For 8 crystals of space group R3m, the table gives the formation energy and mean nearest-neighbour distance as calculated with PBE. The calculations were run in VASP 6.6.1. Unlike the other columns, the mean atomic mass needs no calculation, since it is fixed by the formula alone.

```
crystal	formation energy (eV/atom)	mean nearest-neighbour distance (Å)	mean atomic mass (u)
SnPb4SeS4	-0.52	2.992	115
GaIn3SbAs3	-0.23	2.634	95
Si5Pb3	0.38	2.511	95
CuAsSe2	-0.03	2.424	74
Hf4VCN4	-1.44	2.227	83
KNaPd4O6	-0.80	2.126	49
Al5P3N2	-0.61	2.101	26
Mg2Zn3Cd2O7	-1.61	2.017	42
```

Across most of the table, the crystals with a higher formation energy are also the ones with a larger mean nearest-neighbour distance. SnPb4SeS4 and Si5Pb3 are one counterexample. The formation energy of Si5Pb3 (0.38 eV/atom) is higher than that of SnPb4SeS4 (-0.52 eV/atom), but the mean nearest-neighbour distance of Si5Pb3 (2.511 Å) is smaller than that of SnPb4SeS4 (2.992 Å). The formation energy ranges from -1.61 eV/atom for Mg2Zn3Cd2O7 to 0.38 eV/atom for Si5Pb3.